For 12 point defects in crystals that contain nitrogen, the table gives the density of states near the Fermi level and distance to the site's neighbours as calculated with r2SCAN in VASP.

| crystal | crystal structure | defect | DOS within 0.4 eV of the Fermi level (states/eV per atom) | mean distance to neighbours (Å) |
|---|---|---|---|---|
| Zr2Hf2TiN5 | R3m | Pb-doped, cell of 40 atoms | 0.305 | 2.438 |
| Ta4W2CN5 | Pm | O-doped, cell of 24 atoms | 0.320 | 2.207 |
| B7P3N4 | R3m | 8.33% C | 0.034 | 1.663 |
| TaNbCN | P3m1 | 11.1% F | 0.440 | 2.349 |
| Ti2CrN3 | P-3m1 | 12.5% W | 0.297 | 2.155 |
| Ta3Nb5N8 | P3m1 | 4.17% O | 0.073 | 2.259 |
| TiN | rock salt | 25% O | 0.477 | 2.124 |
| TaNbN2 | P-3m1 | 4.17% O | 0.282 | 2.292 |
| ZrHf3N4 | Pm-3m | C-doped, cell of 32 atoms | 0.289 | 2.249 |
| Ti2CN | I4_1/amd | 25% B | 0.272 | 2.171 |
| Zr3HfN4 | P-6m2 | O-doped, cell of 32 atoms | 0.261 | 2.322 |
| NbWCN | Pmma | 25% Mo | 0.232 | 2.217 |

Across these crystals, distance to the site's neighbours and density of states near the Fermi level do not follow each other in any clear way. TiN with 25% O has the highest density of states near the Fermi level in the table, 0.477 states/eV per atom, and B7P3N4 with 8.33% C the lowest density of states near the Fermi level, 0.034 states/eV per atom. Compare TaNbCN with 11.1% F and O-doped Zr3HfN4: nearly equal distance to the site's neighbours (2.349 Å, 2.322 Å), clearly different density of states near the Fermi level (0.440 states/eV per atom, 0.261 states/eV per atom).